### Density, elastic constant C12 and elastic constant C11 for a set of crystals of space group P3m1 that contain sulfur

All values in the table below are results of calculations with r2SCAN+D3(BJ) in VASP. They give the density, elastic constant C12 and elastic constant C11 of 6 crystals of space group P3m1 that contain sulfur.

```
crystal    density (g/cm³)  C12 (GPa)  C11 (GPa)
Al4TeSeS2            3.188       27.6      103.1
TiSeS                4.308       29.6      135.3
AlSnPS               3.573       29.6      117.2
HfTiS4               4.679       30.7      153.2
SnSeS                5.181       33.5      124.1
GeSeS                4.787       44.1      152.5
```

The density ranges from 3.188 g/cm³ for Al4TeSeS2 to 5.181 g/cm³ for SnSeS. Crystals with a higher elastic constant C12 tend to have a higher density as well. Of GeSeS and SnSeS, it is GeSeS that has the higher elastic constant C12 (44.1 GPa, against 33.5 GPa for SnSeS). Its density, however, is lower: 4.787 g/cm³ against 5.181 g/cm³.